Crystals of space group P2/m and their calculated densities of states near the Fermi level

Using Elk at the PBE level, the densities of states near the Fermi level were computed for 11 crystals of space group P2/m, and the table below reports them. The geometries entering the workflow had already been relaxed using PBEsol, not the method of the property calculations. The mean atomic mass listed here is derived from the formula, not computed by the workflow.

<table>
<tr><th>crystal</th><th>DOS within 0.2 eV of the Fermi level (states/eV per atom)</th><th>mean atomic mass (u)</th></tr>
<tr><td>Mn2CoNi</td><td>1.513</td><td>56.9</td></tr>
<tr><td>NiIrRu2</td><td>1.219</td><td>113.3</td></tr>
<tr><td>Al3Cu2Ru5</td><td>1.041</td><td>71.3</td></tr>
<tr><td>NiMo3</td><td>0.893</td><td>86.6</td></tr>
<tr><td>TiMo5</td><td>0.606</td><td>87.9</td></tr>
<tr><td>WMo3</td><td>0.568</td><td>117.9</td></tr>
<tr><td>WMo5</td><td>0.552</td><td>110.6</td></tr>
<tr><td>TaMo5</td><td>0.498</td><td>110.1</td></tr>
<tr><td>NbMo3</td><td>0.495</td><td>95.2</td></tr>
<tr><td>TaMo3</td><td>0.441</td><td>117.2</td></tr>
<tr><td>Au3PtSn4</td><td>0.343</td><td>157.6</td></tr>
</table>

In general, a higher density of states near the Fermi level goes along with a lower mean atomic mass in these crystals, with some exceptions. The comparison between NiIrRu2 and TiMo5 departs from this pattern, since NiIrRu2 has the higher density of states near the Fermi level, 1.219 states/eV per atom against 0.606 states/eV per atom, while its mean atomic mass is higher, 113.3 u against 87.9 u.